For 10 crystals that contain nitrogen, the table gives the mean nearest-neighbour distance, heat capacity at 300 K, Debye temperature and Grüneisen parameter as calculated with PET-OMAD-S in UPET 0.3.1.

| crystal | structure | mean nearest-neighbour distance (Å) | isobaric heat capacity at 300 K (J/(K·mol of atoms)) | elastic Debye temperature (K) | Grüneisen parameter at 300 K |
|---|---|---|---|---|---|
| CdCN2 | R-3m | 1.52 | 17.9 | 302 | 1.136 |
| Ga3BN4 | P-43m | 1.75 | 16.2 | 717 | 0.846 |
| Al5BN6 | P31m | 1.76 | 14.6 | 993 | 0.805 |
| InBPN | R3m | 1.81 | 17.7 | 490 | 0.776 |
| ZnGeN2 | R3m | 1.87 | 18.5 | 530 | 0.904 |
| ScAl3N4 | Cm | 1.91 | 16.5 | 716 | 0.723 |
| YTi3N4 | Pm-3m | 2.19 | 19.6 | 812 | 1.963 |
| Zr3TiN4 | Pm-3m | 2.24 | 19.7 | 651 | 1.722 |
| ZrInN2 | P4/mmm | 2.29 | 21.5 | 489 | 2.207 |
| YN | rock salt | 2.43 | 21.1 | 609 | 1.824 |

We find the largest mean nearest-neighbour distance for YN, at 2.43 Å, and the smallest mean nearest-neighbour distance for CdCN2, at 1.52 Å. The heat capacity at 300 K and the mean nearest-neighbour distance mostly go up together in this table. CdCN2 and Al5BN6 break the tendency. The heat capacity at 300 K is higher for CdCN2 (17.9 J/(K·mol of atoms), against 14.6 J/(K·mol of atoms)), while the mean nearest-neighbour distance is smaller for CdCN2 (1.52 Å, against 1.76 Å).